Density of states near the Fermi level and maximum atomic spin moment in a set of point defects in crystals that contain iron

The following table gives calculated values for the density of states near the Fermi level and maximum atomic spin moment of 14 point defects in crystals that contain iron. All values come from r2SCAN calculations performed in the unnamed code. The underlying structures are those obtained from an earlier relaxation with PBE.

| crystal | crystal structure | defect | DOS within 0.4 eV of the Fermi level (states/eV per atom) | max. spin moment of an atom (μB) |
|---|---|---|---|---|
| FeCu2GeS4 | I-42m | Cu vacancy, cell of 31 atoms | 0.195 | 3.262 |
| Fe2WB3 | Amm2 | W vacancy, cell of 35 atoms | 0.428 | 2.207 |
| FeNiB2 | Pmn2_1 | B vacancy (next to 2 B, 3 Fe and 4 Ni), cell of 31 atoms | 0.505 | 1.911 |
| FeMoAs2 | Pmn2_1 | 25% W | 0.517 | 2.439 |
| Fe3Co2Ni | P4/mmm | 25% Pt | 0.579 | 3.128 |
| FeCo3B2 | Fmm2 | Ru-doped, cell of 36 atoms | 0.591 | 2.668 |
| Fe3Ni2 | C2/m | O interstitial, cell of 31 atoms | 0.680 | 2.943 |
| AlFe6AsN2 | I-42m | Al-on-Fe antisite (13-fold site), cell of 40 atoms | 0.684 | 2.025 |
| MnFePd6 | Fm-3m | Fe vacancy, cell of 31 atoms | 0.726 | 4.181 |
| Fe2Ni2CuAu | Pm | 25% Zn | 0.740 | 3.010 |
| Fe3CoNi2 | Pmmm | Ga-doped, cell of 36 atoms | 0.761 | 2.948 |
| FeReAs | P-62m | Sn-doped, cell of 27 atoms | 0.767 | 1.749 |
| FeNi4 | I4/m | Co-doped, cell of 30 atoms | 0.924 | 3.135 |
| FeNi6Pt | P4/mmm | Ir-doped, cell of 32 atoms | 0.926 | 3.181 |

The extremes of the density of states near the Fermi level in this set are Ir-doped FeNi6Pt, at 0.926 states/eV per atom, and the Cu vacancy in FeCu2GeS4, at 0.195 states/eV per atom, the former being the highest and the latter the lowest. The values of the maximum atomic spin moment and the density of states near the Fermi level vary independently of each other in this table, as far as can be seen. Splitting the table into the 3 crystals that contain boron and the remainder gives mean densities of states near the Fermi level of 0.508 states/eV per atom and 0.682 states/eV per atom, respectively. With maximum atomic spin moments of 3.128 μB and 3.135 μB, Fe3Co2Ni with 25% Pt and Co-doped FeNi4 are almost alike in this respect, whereas their densities of states near the Fermi level, 0.579 states/eV per atom and 0.924 states/eV per atom, are clearly apart.